## Crystals of space group Pmm2 compared by density of states near the Fermi level, mean nearest-neighbour distance and Fermi velocity

Using LDA in the unnamed code, we obtained the density of states near the Fermi level, mean nearest-neighbour distance and Fermi velocity of 11 crystals of space group Pmm2. The table shows them.

```
crystal   DOS within 0.2 eV of the Fermi level (states/eV per atom)  mean nearest-neighbour distance (Å)  mean Fermi velocity (×10⁵ m/s)
CsTiTeSe                                                        0.8                                 2.72                            1.29
CsTiSeS                                                         0.8                                 2.57                            1.42
RbTiSeS                                                         0.8                                 2.54                            1.34
KTiSeS                                                          0.7                                 2.50                            1.34
Ru2AsTe                                                         0.5                                 2.49                            3.68
Ru2AsSe                                                         0.6                                 2.45                            3.33
Ru2SbS                                                          0.5                                 2.42                            3.59
Ru2PS                                                           0.6                                 2.35                            3.33
HfSnPbC                                                         0.4                                 2.34                            5.31
Ru2AsO                                                          1.1                                 2.28                            2.25
Ru2SN                                                           0.6                                 2.19                            3.48
```

The mean nearest-neighbour distance is largest for CsTiTeSe, at 2.72 Å, and smallest for Ru2SN, at 2.19 Å. In most cases, a higher Fermi velocity goes with a smaller mean nearest-neighbour distance. Compare Ru2AsTe with Ru2AsO. The Fermi velocity of Ru2AsTe is higher, at 3.68 ×10⁵ m/s against 2.25 ×10⁵ m/s. But its mean nearest-neighbour distance is larger, at 2.49 Å against 2.28 Å. Consider KTiSeS 2.50 Å, RbTiSeS 2.54 Å, CsTiSeS 2.57 Å. Here one element is replaced by the next one down its group. Each step raises the mean nearest-neighbour distance.